### Table of density, mean nearest-neighbour distance, formation energy and minimum direct gap for crystals that contain antimony

The following table holds results for 15 crystals that contain antimony, namely their density, mean nearest-neighbour distance, formation energy and minimum direct gap. These were computed with rev-vdW-DF2 in Quantum ESPRESSO 7.5.

| crystal | structure | density (g/cm³) | mean nearest-neighbour distance (Å) | formation energy (eV/atom) | minimum direct gap (eV) |
|---|---|---|---|---|---|
| B3SbN2 | P31m | 3.6 | 1.6014 | -0.264 | 1.77 |
| Sb2S3 | Pnma | 4.6 | 2.5549 | -0.380 | 1.22 |
| Sc3GeSbSe7 | P3m1 | 5.0 | 2.7047 | -1.152 | 0.95 |
| Sc2GeSb2S7 | P-3m1 | 3.9 | 2.6339 | -1.025 | 0.74 |
| Ge2SbS2I3 | Cmcm | 5.2 | 2.7530 | -0.463 | 0.74 |
| InGe2SbS5 | P3m1 | 4.6 | 2.6523 | -0.439 | 0.71 |
| Sc2GeSb2Te7 | P-3m1 | 5.8 | 2.9574 | -0.575 | 0.53 |
| SbP5 | Cm | 3.6 | 2.3120 | 0.073 | 0.43 |
| BiSbS3 | R3m | 5.6 | 2.7551 | -0.400 | 0.42 |
| GeBi2Sb2Te7 | P3m1 | 6.9 | 3.0500 | -0.163 | 0.25 |
| GeSnSb2Te5 | R3m | 6.2 | 2.9839 | -0.141 | 0.25 |
| Ge2BiSbSe5 | P3m1 | 6.3 | 2.8283 | -0.254 | 0.23 |
| Bi3SbTe6 | R3m | 7.4 | 3.1056 | -0.200 | 0.19 |
| Bi3SbTe6 | Cm | 7.4 | 3.0903 | -0.200 | 0.18 |
| GeBi2Sb2Se7 | P-3m1 | 6.6 | 2.8614 | -0.310 | 0.16 |

The two ends of the minimum direct gap column are B3SbN2, whose value of 1.77 eV is the largest, and GeBi2Sb2Se7, whose value of 0.16 eV is the smallest. The density mostly runs against the minimum direct gap, so that a larger minimum direct gap tends to come with a lower density. One exception is Sc3GeSbSe7 compared with SbP5: its minimum direct gap is larger, 0.95 eV against 0.43 eV, but its density of 5.0 g/cm³ is higher than the 3.6 g/cm³ of SbP5. Taken together, the 6 crystals in the table that contain bismuth have a mean minimum direct gap of 0.24 eV. For the other crystals, the mean is 0.82 eV.